Log entry, crystals of space group Pm-3m that contain oxygen: density and mean nearest-neighbour distance

We ran PET-MAD-S 1.6 calculations in UPET on 9 crystals of space group Pm-3m that contain oxygen and collected their density and mean nearest-neighbour distance in the table below. No calculation is needed for the mean atomic mass: it follows from the chemical formula.

```json
[
  {"crystal": "Na3ClO", "mean atomic mass (u)": 24.1, "density (g/cm³)": 2.3, "mean nearest-neighbour distance (Å)": 2.414},
  {"crystal": "K3BrO", "mean atomic mass (u)": 42.6, "density (g/cm³)": 2.5, "mean nearest-neighbour distance (Å)": 2.811},
  {"crystal": "Na3BrO", "mean atomic mass (u)": 33.0, "density (g/cm³)": 2.9, "mean nearest-neighbour distance (Å)": 2.457},
  {"crystal": "Ca4SO3", "mean atomic mass (u)": 30.0, "density (g/cm³)": 3.0, "mean nearest-neighbour distance (Å)": 2.546},
  {"crystal": "Ca3GeO", "mean atomic mass (u)": 41.8, "density (g/cm³)": 3.3, "mean nearest-neighbour distance (Å)": 2.547},
  {"crystal": "Ca3PbO", "mean atomic mass (u)": 68.7, "density (g/cm³)": 5.0, "mean nearest-neighbour distance (Å)": 2.622},
  {"crystal": "Sr3PbO", "mean atomic mass (u)": 97.2, "density (g/cm³)": 5.8, "mean nearest-neighbour distance (Å)": 2.798},
  {"crystal": "Ba3PbO", "mean atomic mass (u)": 127.0, "density (g/cm³)": 6.4, "mean nearest-neighbour distance (Å)": 2.968},
  {"crystal": "MgCd3O4", "mean atomic mass (u)": 53.2, "density (g/cm³)": 7.2, "mean nearest-neighbour distance (Å)": 2.311}
]
```

The largest mean nearest-neighbour distance belongs to Ba3PbO, with 2.968 Å, and the smallest mean nearest-neighbour distance to MgCd3O4, with 2.311 Å. The mean nearest-neighbour distance and the mean atomic mass mostly rise together here, with a few crystals out of step.

Take Ca4SO3 (mean nearest-neighbour distance 2.546 Å, mean atomic mass 30.0 u) and MgCd3O4 (mean nearest-neighbour distance 2.311 Å, mean atomic mass 53.2 u). The first has the larger mean nearest-neighbour distance, but its mean atomic mass is lower, which goes against the trend. For K3BrO the mean nearest-neighbour distance is 2.811 Å and the mean atomic mass is 42.6 u. For Sr3PbO the mean nearest-neighbour distance is almost the same, 2.798 Å, but the mean atomic mass is 97.2 u. Look at Ca3PbO 2.622 Å, Sr3PbO 2.798 Å, Ba3PbO 2.968 Å. One element is swapped for the next one down its group each time, and the mean nearest-neighbour distance increases at every step.